Calculations with LDA in GPAW supply the minimum direct gaps of 9 crystals that contain selenium, which the following table sets side by side. The atomic positions and cell shapes are relaxed beforehand with rev-vdW-DF2. The formula alone fixes the mean atomic mass, so this column is not a computed result.

```json
[
  {"crystal": "PbSeO3", "structure": "P2_1/m", "minimum direct gap (eV)": 2.7, "mean atomic mass (u)": 67},
  {"crystal": "WSe2", "structure": "P6_3/mmc", "minimum direct gap (eV)": 1.5, "mean atomic mass (u)": 114},
  {"crystal": "Zn5Sn3TeSe7", "structure": "Pm", "minimum direct gap (eV)": 1.4, "mean atomic mass (u)": 85},
  {"crystal": "SeBr", "structure": "Aea2", "minimum direct gap (eV)": 1.3, "mean atomic mass (u)": 79},
  {"crystal": "Zr2SeS3", "structure": "P3m1", "minimum direct gap (eV)": 0.9, "mean atomic mass (u)": 60},
  {"crystal": "InGe2SbSe5", "structure": "P3m1", "minimum direct gap (eV)": 0.5, "mean atomic mass (u)": 86},
  {"crystal": "Mn4Te3Se", "structure": "P4mm", "minimum direct gap (eV)": 0.4, "mean atomic mass (u)": 85},
  {"crystal": "MnPSe3", "structure": "C2/m", "minimum direct gap (eV)": 0.3, "mean atomic mass (u)": 65},
  {"crystal": "Pb2Bi2Se5", "structure": "P-3m1", "minimum direct gap (eV)": 0.3, "mean atomic mass (u)": 136}
]
```

The mean atomic mass and the minimum direct gap show no clear relation in this table.